**Computed volume per atom and density for elemental crystals**

The table holds 11 elemental crystals with their volume per atom and density, all calculated with PBE+D3(BJ) using VASP 6.6.1.

| crystal | structure | volume per atom (Å³) | density (g/cm³) |
|---|---|---|---|
| W | bcc | 15.8 | 19.3 |
| Hg | C2/m | 25.6 | 13.0 |
| Rh | hcp | 13.7 | 12.5 |
| Fe | hcp | 9.9 | 9.3 |
| Cd | hcp | 21.5 | 8.7 |
| Sb | I4/mmm | 26.2 | 7.7 |
| Ti | hcp | 16.4 | 4.8 |
| Sc | I4/mmm | 23.7 | 3.1 |
| Sr | fcc | 51.9 | 2.8 |
| Cl | Cmce | 27.2 | 2.2 |
| Cs | I4_1/amd | 125.2 | 1.8 |

As a rough rule, a larger volume per atom comes with a lower density in these crystals. I note Hg as an exception. Against Ti, it has the larger volume per atom (25.6 Å³ against 16.4 Å³), while its density is higher (13.0 g/cm³ against 4.8 g/cm³). Hg is the denser of the two even though its volume per atom is larger. The reason is that its atoms are heavier on average, 201 u against 48 u for Ti. W has the highest density in the table (19.3 g/cm³), and Cs has the lowest density (1.8 g/cm³).